### Point defects in crystals that contain germanium: change in volume per atom and distance to the site's neighbours

For 9 point defects in crystals that contain germanium, we calculated the change in volume per atom and distance to the site's neighbours with LDA, running CP2K 2026.2. Here is what came out.

| crystal | crystal structure | defect | change in volume (%) | mean distance to neighbours (Å) |
|---|---|---|---|---|
| Ge6Te5S | P1 | Cu-doped, cell of 24 atoms | -3.10 | 2.86 |
| ScGe2SbTe5 | P3m1 | 20% Cl | -2.14 | 2.87 |
| GeBi3SbTe7 | P3m1 | 4.76% As | -2.04 | 2.82 |
| GeSb2Te2S2 | R3m | Si-doped, cell of 28 atoms | -1.64 | 2.65 |
| Ge | R-3m | 6.25% Ga, +1.6% biaxial strain in the (111) plane | 0.19 | 2.46 |
| Si4GeSn3 | P-43m | As-doped, cell of 32 atoms | 0.47 | 2.47 |
| Si4Ge3Sn | P3m1 | 6.25% Al | 0.74 | 2.41 |
| Si7Ge | P3m1 | Sb-doped, cell of 32 atoms | 1.27 | 2.53 |
| RbLaGe2O6 | P4/mmm | 16.7% N | 2.14 | 1.91 |

Where the change in volume per atom is larger, the distance to the site's neighbours is usually smaller. The trend does not hold for Sb-doped Si7Ge compared with Ge with 6.25% Ga. With 1.27 % against 0.19 %, Sb-doped Si7Ge has the larger change in volume per atom, but its distance to the site's neighbours of 2.53 Å is larger than that of Ge with 6.25% Ga, which is 2.46 Å.